## Films with (110) faces and their calculated minimum direct gap, electron affinity and mean nearest-neighbour distance

In this experiment the minimum direct gap, electron affinity and mean nearest-neighbour distance of 9 films with (110) faces were computed with PBE, and Quantum ESPRESSO 7.5 was used for all runs. The table collects the results.

```
crystal,crystal structure,film,minimum direct gap (eV),electron affinity (eV),mean nearest-neighbour distance (Å)
In2SbAs(110),–,"9 Å, As at the surface",0.57,4.165,2.7439
Ca3BN3(110),P4/mmm,10.1 Å,0.81,2.026,1.8918
SnS(110),Pnma,9.5 Å,0.99,4.220,2.5555
PbSnS2(110),Pmc2_1,14.8 Å,1.24,3.538,2.6606
ZnO(110),zinc blende,6.5 Å,1.37,4.634,1.9258
MgZnO2(110),P4/mmm,8.6 Å,2.49,3.393,2.1347
CaV2O6(110),C2/m,6.9 Å,2.87,4.548,1.7610
Ta2O5(110),Cmmm,3.7 Å,2.89,3.919,1.8975
CaSeO3(110),Pnma,5.2 Å,4.65,1.792,1.8245
```

In the mean nearest-neighbour distance column, the top value is found for In2SbAs(110) and the bottom value for CaV2O6(110), 2.7439 Å and 1.7610 Å respectively. The mean nearest-neighbour distance and the minimum direct gap move mostly in opposite directions: a larger mean nearest-neighbour distance usually goes with a smaller minimum direct gap. Compare MgZnO2(110) with Ca3BN3(110): although MgZnO2(110) has the larger mean nearest-neighbour distance, 2.1347 Å as opposed to 1.8918 Å, its minimum direct gap (2.49 eV) is larger than that of Ca3BN3(110) (0.81 eV). Close agreement in mean nearest-neighbour distance between Ca3BN3(110) and Ta2O5(110), at 1.8918 Å and 1.8975 Å, is not matched in minimum direct gap, which comes to 0.81 eV and 2.89 eV respectively.